**Computed values of lattice parameter b, net spin moment per atom outside the frozen 4f shells and lattice parameter a for crystals of space group Cmcm that contain cobalt**

The lattice parameter b, net spin moment per atom outside the frozen 4f shells and lattice parameter a of 7 crystals of space group Cmcm that contain cobalt were calculated with PBE+U by means of VASP. The values are reported in the table below. Unlike the other quantities, the mean atomic mass follows from the formula and is not a calculated result.

| crystal | mean atomic mass (u) | b (Å) | net moment per atom, without frozen 4f (μB) | a (Å) |
|---|---|---|---|---|
| Nd2GdAlCo3 | 93 | 10.370 | 0.883 | 4.162 |
| NdEu2GaCo3 | 99 | 11.080 | 1.744 | 4.245 |
| SmEu2InCo3 | 107 | 11.083 | 1.764 | 4.304 |
| Eu2TbCo3Pb | 121 | 11.173 | 1.669 | 4.298 |
| CaNdCoO4 | 44 | 11.944 | 0.000 | 5.299 |
| SrSmCoO4 | 52 | 12.172 | 0.000 | 5.337 |
| SrNdCoO4 | 51 | 12.708 | 0.000 | 5.459 |

As a rule, though not without exceptions, the crystals with the larger net spin moments per atom outside the frozen 4f shells are also those with the higher mean atomic masses. An exception is provided by NdEu2GaCo3 and Eu2TbCo3Pb. The net spin moment per atom outside the frozen 4f shells is larger for NdEu2GaCo3, at 1.744 μB compared with 1.669 μB, yet the mean atomic mass of NdEu2GaCo3 is lower, at 99 u compared with 121 u. A mean net spin moment per atom outside the frozen 4f shells of 0.000 μB is obtained for the 3 crystals that contain oxygen, as compared with 1.515 μB for the others.